### A table of calculated Young's modulus, minimum optical phonon frequency, bulk modulus and mean nearest-neighbour distance for crystals of space group Pm that contain germanium

Calculations with MACE-MPA-0 in MACE 0.3.16 gave the Young's modulus, minimum optical phonon frequency, bulk modulus and mean nearest-neighbour distance for 9 crystals of space group Pm that contain germanium, which are tabulated below.

| crystal | Young's modulus (GPa) | min. optical phonon at Γ (cm⁻¹) | bulk modulus (GPa) | mean nearest-neighbour distance (Å) |
|---|---|---|---|---|
| SiGePbN4 | 89 | 39 | 93.7 | 1.8380 |
| Ni3PdGe4 | 128 | 87 | 120.3 | 2.3965 |
| Zr4Ni4Si3Ge | 207 | 88 | 153.6 | 2.5047 |
| Co3PtSiGe3 | 188 | 96 | 159.8 | 2.3504 |
| Ni5PtSi4Ge2 | 155 | 78 | 163.5 | 2.3695 |
| PdIr3SiGe3 | 179 | 74 | 164.0 | 2.4636 |
| PdPt5Si5Ge | 168 | 62 | 171.8 | 2.4419 |
| Pt8Si7Ge | 170 | 19 | 187.3 | 2.4335 |
| W2Mo2Si7Ge | 444 | 123 | 265.0 | 2.6009 |

- A higher Young's modulus was, as a rule, accompanied by a larger mean nearest-neighbour distance.
- Against this tendency, the Young's modulus of Co3PtSiGe3 (188 GPa) exceeded that of PdPt5Si5Ge (168 GPa), while the mean nearest-neighbour distance of Co3PtSiGe3, at 2.3504 Å, was smaller than that of PdPt5Si5Ge, at 2.4419 Å.
- The calculations placed W2Mo2Si7Ge at the top of the range in mean nearest-neighbour distance, with 2.6009 Å, and SiGePbN4 at the bottom, with 1.8380 Å.